**The minimum direct gaps of crystals that contain aluminium**

For 17 crystals that contain aluminium, the minimum direct gaps given below were calculated with r2SCAN using GPAW 26.7.0. The calculations start from structures that had already been relaxed with PBE. Unlike the other columns, the mean atomic mass derives from the formula rather than from the calculations.

\begin{tabular}{lrr}
\hline
crystal & minimum direct gap (eV) & mean atomic mass (u) \\
\hline
Y3AlO6 (Cm) & 4.068 & 39.0 \\
NbAlSi2O8 (I-4m2) & 3.880 & 25.3 \\
ScAl3N4 (P3m1) & 3.419 & 22.7 \\
GaAlN2 (Pm) & 3.409 & 31.2 \\
AlInO3 (R32) & 3.244 & 38.0 \\
YAl3N4 (P3m1) & 2.978 & 28.2 \\
AlGa2InO6 (P-3m1) & 2.604 & 37.7 \\
AlGaIn2O6 (P-6m2) & 2.480 & 42.2 \\
AlAs (zinc blende) & 2.396 & 51.0 \\
SrTiAl2O6 (R32) & 2.212 & 28.5 \\
AlGa3Cu4O8 (P-3m1) & 2.094 & 38.6 \\
HfAl2PbO6 (P-3m1) & 2.032 & 53.6 \\
Al5As2P3 (Imm2) & 1.848 & 37.8 \\
GaAlAs2 (Pmn2\_1) & 1.383 & 61.6 \\
AlGa5In2N8 (P3m1) & 0.872 & 44.8 \\
AlIn3As2P2 (Cm) & 0.811 & 72.9 \\
AlIn4As5 (Cm) & 0.314 & 86.1 \\
\hline
\end{tabular}

Where the mean atomic mass is higher, the minimum direct gap is usually smaller. Y3AlO6 has a higher mean atomic mass than SrTiAl2O6 (39.0 u against 28.5 u), yet its minimum direct gap is larger, at 4.068 eV against 2.212 eV. Likewise, AlGaIn2O6 and Al5As2P3 do not follow the pattern. With 42.2 u, AlGaIn2O6 has the higher mean atomic mass of the two, compared with 37.8 u for Al5As2P3, yet the minimum direct gap of AlGaIn2O6 (2.480 eV) is larger than that of Al5As2P3 (1.848 eV). Y3AlO6 shows the largest minimum direct gap in the table (4.068 eV), while AlIn4As5 shows the smallest minimum direct gap (0.314 eV). Such calculations leave open whether each of these crystals can be synthesized. Some of them have been described only theoretically.